The table lists the formation energy and density of 12 crystals that contain hafnium. All values were calculated with r2SCAN in VASP 6.6.1.

```
crystal               formation energy (eV/atom)  density (g/cm³)
Hf7TaSi8 (Pmmm)                           -0.415             9.95
HfTa2W2C5 (Imm2)                          -0.441            14.56
HfTa4NbSi12 (I222)                        -0.468             8.37
HfRhSn (P-62m)                            -0.592            11.75
HfGe (rock salt)                          -0.676            10.51
HfTi2V3N6 (C2/m)                          -1.579             7.47
Hf2TaNbN4 (P3m1)                          -1.600            12.90
HfSiSn2O8 (C2/m)                          -2.561             7.20
HfAl2O5 (Cmcm)                            -3.489             5.91
NaLaHf2O6 (Amm2)                          -3.600             7.52
Ba2Sr2Zr3HfO12 (P-1)                      -3.661             6.34
SrCaHf2O6 (Amm2)                          -3.707             7.25
```

Of all the crystals, HfTa2W2C5 has the highest density (14.56 g/cm³). HfAl2O5 has the lowest density (5.91 g/cm³). In most cases, a higher density goes with a higher formation energy. There may be exceptions. Hf2TaNbN4 and HfTa4NbSi12 go against this trend. The density of Hf2TaNbN4 is higher (12.90 g/cm³ against 8.37 g/cm³). But its formation energy is lower (-1.600 eV/atom against -0.468 eV/atom). We split the table into two groups. The 5 crystals that contain oxygen have a mean density of 6.84 g/cm³. The others average 10.79 g/cm³.

Some of these crystals exist only on paper. The calculations do not show whether all of them can be made.